## Computed distance to the site's neighbours, change in volume per atom and maximum gap near the Fermi level of point defects in crystals that contain oxygen

This entry collects distance to the site's neighbours, change in volume per atom and maximum gap near the Fermi level of 6 point defects in crystals that contain oxygen, each obtained with CAM-B3LYP in the unnamed code.

| crystal | crystal structure | defect | mean distance to neighbours (Å) | change in volume (%) | max. gap near the Fermi level (eV) |
|---|---|---|---|---|---|
| Bi2SeO2 | I4/mmm | 10% In | 2.30 | -0.53 | 3.9 |
| KNbO3 | P4mm | S-doped, cell of 40 atoms | 2.34 | 4.08 | 4.9 |
| Ta2O5 | Cmmm | Cr-doped, cell of 28 atoms | 1.87 | -1.54 | 5.7 |
| GeO2 | P4_12_12 | Se-doped, cell of 24 atoms | 1.82 | -0.29 | 7.4 |
| Nb2O5 | C2/c | Sb-doped, cell of 42 atoms | 1.98 | -0.43 | 7.4 |
| HfO2 | P4_2/nmc | 6.25% W | 2.03 | -0.76 | 6.4 |

Where the distance to the site's neighbours is larger, the maximum gap near the Fermi level is mostly smaller. Compare S-doped KNbO3 with Bi2SeO2 with 10% In: the distance to the site's neighbours is 2.34 Å against 2.30 Å, while the maximum gap near the Fermi level is 4.9 eV against 3.9 eV, so the maximum gap near the Fermi level of S-doped KNbO3 is larger despite its larger distance to the site's neighbours.